Films with (110) faces: surface energy, minimum direct gap, electron affinity and mean nearest-neighbour distance

I ran 18 films with (110) faces through the unnamed plane-wave code at the PBEsol level. The table gives their surface energy, minimum direct gap, electron affinity and mean nearest-neighbour distance.

| crystal | crystal structure | film | surface energy (J/m²) | minimum direct gap (eV) | electron affinity (eV) | mean nearest-neighbour distance (Å) |
|---|---|---|---|---|---|---|
| ScN(110) | zinc blende | 8.6 Å | 1.672 | 1.779 | 2.133 | 2.0410 |
| Mg2C(110) | antifluorite | 11.5 Å | 1.444 | 0.519 | 3.497 | 2.2921 |
| HfO2(110) | P2_1/c | 3.6 Å | 1.202 | 4.058 | 2.586 | 1.9768 |
| ScAlN2(110) | P4/mmm | 12.9 Å | 1.141 | 1.159 | 2.517 | 2.0849 |
| GaAlP2(110) | I-42d | 7.7 Å | 0.932 | 1.625 | 4.375 | 2.3323 |
| In2Ge2O7(110) | C2/m | 10.5 Å | 0.909 | 1.879 | 5.737 | 1.8307 |
| SnPbO3(110) | Cmcm | 9.3 Å | 0.857 | 1.617 | 3.882 | 2.0938 |
| MgZn4O5(110) | I4/mmm | 6.4 Å | 0.802 | 1.712 | 3.901 | 2.1069 |
| SiS2(110) | I-42d | 11.7 Å | 0.695 | 2.414 | 4.337 | 2.0933 |
| In2PN(110) | Pmc2_1 | 13.3 Å | 0.675 | 0.556 | 4.736 | 2.2229 |
| InAs(110) | zinc blende | 6.5 Å | 0.585 | 0.864 | 4.552 | 2.6292 |
| CdGeAs2(110) | I-42d | 16.8 Å | 0.583 | 0.519 | 4.425 | 2.4727 |
| In2SbAs(110) | I-42d | 6.7 Å | 0.517 | 0.512 | 4.540 | 2.6756 |
| K2O(110) | antifluorite | 9.0 Å | 0.339 | 1.210 | 1.308 | 2.6267 |
| Pb2SeS(110) | P4mm | 15.3 Å | 0.275 | 0.569 | 3.821 | 2.8333 |
| SnPb4Se5(110) | I4/mmm | 12.1 Å | 0.239 | 0.633 | 3.608 | 2.8330 |
| Pb4TeSe2S(110) | P4mm | 6.1 Å | 0.164 | 1.032 | 3.343 | 2.7890 |
| CsCl(110) | CsCl type | 5.8 Å | 0.161 | 4.465 | 1.028 | 3.4200 |

The mean nearest-neighbour distance ranges from 1.8307 Å for In2Ge2O7(110) to 3.4200 Å for CsCl(110). Crystals with a larger mean nearest-neighbour distance mostly have a lower surface energy. It's a tendency, not a rule. In2Ge2O7(110) and Mg2C(110) are a counterexample. With 2.2921 Å against 1.8307 Å, Mg2C(110) has the larger mean nearest-neighbour distance. But its surface energy is higher: 1.444 J/m², against 0.909 J/m² for In2Ge2O7(110).